Calculated static permittivity, electronic permittivity and density of crystals of space group P3m1

The table lists the static permittivity, electronic permittivity and density of 6 crystals of space group P3m1, calculated with PBEsol in VASP 6.6.1.

| crystal | static relative permittivity | electronic relative permittivity | density (g/cm³) |
|---|---|---|---|
| Mg4TeS3 | 7.49 | 4.64 | 2.68 |
| ScAl5N6 | 9.73 | 5.09 | 3.30 |
| Ca2SbI | 9.78 | 5.93 | 3.62 |
| MgZnTeSe | 9.26 | 6.60 | 4.51 |
| Ga3AlN4 | 9.90 | 5.46 | 5.44 |
| LuAl3N4 | 10.11 | 5.52 | 5.47 |

The density is highest for LuAl3N4, with 5.47 g/cm³, and lowest for Mg4TeS3, with 2.68 g/cm³. A general tendency is seen: as the static permittivity becomes higher, the density mostly becomes higher too.

An exception is seen for ScAl5N6 and MgZnTeSe: ScAl5N6 has the higher static permittivity of the two (9.73 against 9.26), yet its density is lower (3.30 g/cm³ against 4.51 g/cm³). A mean density of 4.74 g/cm³ is obtained for the 3 crystals that contain aluminium, compared with 3.60 g/cm³ for the rest.